**Calculated band gap, ionisation energy and electron affinity of films that contain silicon**

Calculations with PBE in CP2K were performed for 7 films that contain silicon, and the resulting band gap, ionisation energy and electron affinity are collected in the table below.

| crystal | crystal structure | film | band gap (eV) | ionisation energy (eV) | electron affinity (eV) |
|---|---|---|---|---|---|
| SiGe(10-10) | wurtzite | 16.9 Å, H-capped | 0.692 | 4.026 | 3.334 |
| Si5Ge(100) | Imm2 | 5.8 Å, H-capped | 1.533 | 4.704 | 3.171 |
| Si7Te2S12(110) | – | 14 Å, Te at the surface | 1.652 | 5.724 | 4.071 |
| SiO2(010) | Cc | 8.8 Å | 1.647 | 6.594 | 4.947 |
| MgSiN2(100) | Pna2_1 | 10.6 Å | 2.106 | 4.834 | 2.728 |
| ZrSiO4(001) | I4_1/a | 8.0 Å | 3.999 | 7.521 | 3.522 |
| Si3GeSn2(100) | Imm2 | 8.2 Å, H-capped | 0.886 | 4.357 | 3.471 |

Crystals with a larger band gap mostly have a higher ionisation energy as well. This does not hold for MgSiN2(100) and SiO2(010). The band gap of MgSiN2(100) is larger (2.106 eV against 1.647 eV), but its ionisation energy is lower (4.834 eV against 6.594 eV). Taken together, the 3 crystals that contain germanium give a mean band gap of 1.037 eV, the remaining ones a mean of 2.351 eV.